The table below lists the maximum atomic spin moment and maximum gap near the Fermi level of 8 point defects in crystals that contain zinc. All values were calculated with HSE03 in the unnamed code. The crystal structures used here had been relaxed beforehand with PBE.

```
crystal     crystal structure                                             defect  max. spin moment of an atom (μB)  max. gap near the Fermi level (eV)
Mg2ZnO3                  Immm                                           16.7% As                              0.35                               0.605
BaCa3Zn2N4               Amm2                          C-doped, cell of 30 atoms                              0.20                               0.643
Mg4Zn3O7                 C2/m                          N-doped, cell of 42 atoms                              0.46                               2.383
ZnAl6SiN8                  Pm         Al vacancy (site 1 of 4), cell of 31 atoms                              0.58                               2.485
ZnAlInO4                  R3m                       Zn vacancy, cell of 48 atoms                              0.44                               2.535
ZnSiO3                   C2/m                       Zn vacancy, cell of 29 atoms                              0.46                               3.652
KZnF3        cubic perovskite                         Ag-doped, cell of 40 atoms                              0.53                               4.149
Sc2ZnGeO6                  R3  Zn-on-Sc antisite (site 1 of 2), cell of 40 atoms                              0.17                               4.202
```

The maximum atomic spin moment ranges from 0.17 μB for the Zn-on-Sc antisite in Sc2ZnGeO6 to 0.58 μB for the Al vacancy in ZnAl6SiN8. No clear trend links the maximum gap near the Fermi level to the maximum atomic spin moment in this table.